Crystals of space group Pmn2_1: densities of states near the Fermi level

We run RPBE calculations in GPAW on 9 crystals of space group Pmn2_1 and collect their densities of states near the Fermi level in the table below. We take the crystal structures as relaxed beforehand with PBE, and compute everything here on top of them. We don't compute the mean atomic mass. It follows directly from the chemical formula.

```
crystal   DOS within 0.2 eV of the Fermi level (states/eV per atom)  mean atomic mass (u)
Co2CS                                                         0.759                 40.48
ZrTiSi2                                                       0.296                 48.82
Co2SeC                                                        0.696                 52.21
AlNi2As                                                       0.315                 54.82
Co2TeC                                                        0.658                 64.37
NiPdSiGe                                                      0.278                 66.46
NiIrSi2                                                       0.178                 76.77
NiPtSi2                                                       0.266                 77.49
PdPtSi2                                                       0.272                 89.42
```

If we compare any two crystals, the one with the higher density of states near the Fermi level most often has the lower mean atomic mass. One exception shows up with Co2TeC and ZrTiSi2: Co2TeC has the higher density of states near the Fermi level (0.658 states/eV per atom against 0.296 states/eV per atom), and still its mean atomic mass is higher, 64.37 u against 48.82 u. If we split the table, the 3 crystals that contain carbon average 0.704 states/eV per atom in density of states near the Fermi level, while the rest average 0.268 states/eV per atom.